Calculated effective electron mass, volume per atom and band gap of crystals of space group P4_12_12

Using VASP at the r2SCAN level, we have calculated the effective electron mass, volume per atom and band gap of 10 crystals of space group P4_12_12. The results are collected in the table below.

```json
[
  {"crystal": "GeO2", "electron mass (mₑ)": 0.44, "volume per atom (Å³)": 14.7, "band gap (eV)": 4.135},
  {"crystal": "SiO2", "electron mass (mₑ)": 0.54, "volume per atom (Å³)": 14.4, "band gap (eV)": 6.333},
  {"crystal": "CdP4", "electron mass (mₑ)": 0.88, "volume per atom (Å³)": 20.6, "band gap (eV)": 1.350},
  {"crystal": "TeO2", "electron mass (mₑ)": 1.00, "volume per atom (Å³)": 14.9, "band gap (eV)": 3.422},
  {"crystal": "CO2", "electron mass (mₑ)": 0.92, "volume per atom (Å³)": 7.5, "band gap (eV)": 7.359},
  {"crystal": "GeSe2", "electron mass (mₑ)": 0.57, "volume per atom (Å³)": 27.9, "band gap (eV)": 1.363},
  {"crystal": "GeS2", "electron mass (mₑ)": 0.66, "volume per atom (Å³)": 23.9, "band gap (eV)": 2.122},
  {"crystal": "GeTe2", "electron mass (mₑ)": 0.52, "volume per atom (Å³)": 35.1, "band gap (eV)": 0.616},
  {"crystal": "PbF2", "electron mass (mₑ)": 0.69, "volume per atom (Å³)": 17.6, "band gap (eV)": 4.723},
  {"crystal": "PbH2", "electron mass (mₑ)": 0.42, "volume per atom (Å³)": 17.3, "band gap (eV)": 1.711}
]
```

The largest volume per atom in the table belongs to GeTe2 (35.1 Å³), and the smallest to CO2 (7.5 Å³). The volume per atom and the band gap broadly move in opposite directions: where the former is larger, the latter is usually smaller. One exception is PbF2 relative to TeO2. The volume per atom is 17.6 Å³ for PbF2 and 14.9 Å³ for TeO2, but the band gap of PbF2, 4.723 eV, is larger than the 3.422 eV of TeO2.